The following table gives calculated values of density and volume per atom for 10 crystals of space group P4/mmm. The calculations were carried out in MACE 0.3.16 at the MACE-MPA-0 level. The mean atomic mass listed for each crystal follows from its formula alone and does not come from the calculations.

```
crystal     mean atomic mass (u)  density (g/cm³)  volume per atom (Å³)
HfTi3N4                    47.26             7.67                  10.2
TiTa3O8                    59.89             9.64                  10.3
Hf3TiN4                    79.92            11.80                  11.2
Hf3TaN4                    96.56            13.97                  11.5
Al4NiPtRu2                 70.48             8.71                  13.4
Ba2HfVO6                   60.01             7.20                  13.8
La2GePbO6                  65.36             7.29                  14.9
CaRuSO2                    41.04             4.33                  15.7
ZrAl                       59.10             5.09                  19.3
Mg4SiGe                    32.99             2.54                  21.5
```

At the upper end of the volume per atom values stands Mg4SiGe with 21.5 Å³, and at the lower end stands HfTi3N4 with 10.2 Å³. As a rule, though not without exceptions, the crystals with a larger volume per atom are those with a lower density. Not all crystals follow the trend, as Hf3TaN4 and HfTi3N4 show. The volume per atom is larger for Hf3TaN4 (11.5 Å³ versus 10.2 Å³), but the density of Hf3TaN4, 13.97 g/cm³, is higher than that of HfTi3N4, 7.67 g/cm³. Even with its larger volume per atom, Hf3TaN4 ends up denser than HfTi3N4. The mean atomic mass of Hf3TaN4 is 96.56 u, compared with 47.26 u for HfTi3N4, and as density equals mean atomic mass divided by volume per atom, this explains the difference.